This table contains 13 crystals of space group I-4m2. Their minimum direct gap, formation energy and density were computed with r2SCAN in the unnamed code. No calculation is involved in the mean atomic mass, which is given by the formula of each crystal.

```
crystal      minimum direct gap (eV)  formation energy (eV/atom)  mean atomic mass (u)  density (g/cm³)
TiSi4C5                        1.319                     -0.2798                 22.03              3.4
TiSiO4                         2.817                     -3.0208                 23.32              3.9
Li2MgZrO4                      3.869                     -2.9490                 24.18              4.0
Li2YInO4                       3.724                     -2.5297                 35.20              5.0
Si4PbC5                        1.188                      0.1055                 37.96              5.4
ZrHfTi2O8                      3.994                     -3.4515                 41.12              5.6
HfTiSiSnO8                     3.200                     -2.7915                 41.76              6.1
MgZn4S5                        2.890                     -1.1238                 44.61              3.7
HfTiSi2S8                      1.236                     -1.0497                 44.92              3.7
La3Ti2N3O4                     1.390                     -2.7763                 51.54              6.4
AlGa4As3P2                     1.715                     -0.5125                 59.26              4.5
Mg2Zn2HgSe5                    1.405                     -0.9611                 77.48              5.1
Cd5TeSe2S2                     0.931                     -0.7323                 91.17              5.3
```

A higher formation energy is in general accompanied by a smaller minimum direct gap. An exception is formed by Li2YInO4 and TiSiO4: Li2YInO4 has the higher formation energy (-2.5297 eV/atom against -3.0208 eV/atom), yet its minimum direct gap is larger (3.724 eV against 2.817 eV). A mean formation energy of -2.9198 eV/atom is found for the 6 crystals that contain oxygen. The others average -0.6505 eV/atom. HfTiSiSnO8 and La3Ti2N3O4 are nearly alike in formation energy (-2.7915 eV/atom and -2.7763 eV/atom) yet differ clearly in minimum direct gap (3.200 eV and 1.390 eV). The formation energy ranges from -3.4515 eV/atom for ZrHfTi2O8 to 0.1055 eV/atom for Si4PbC5.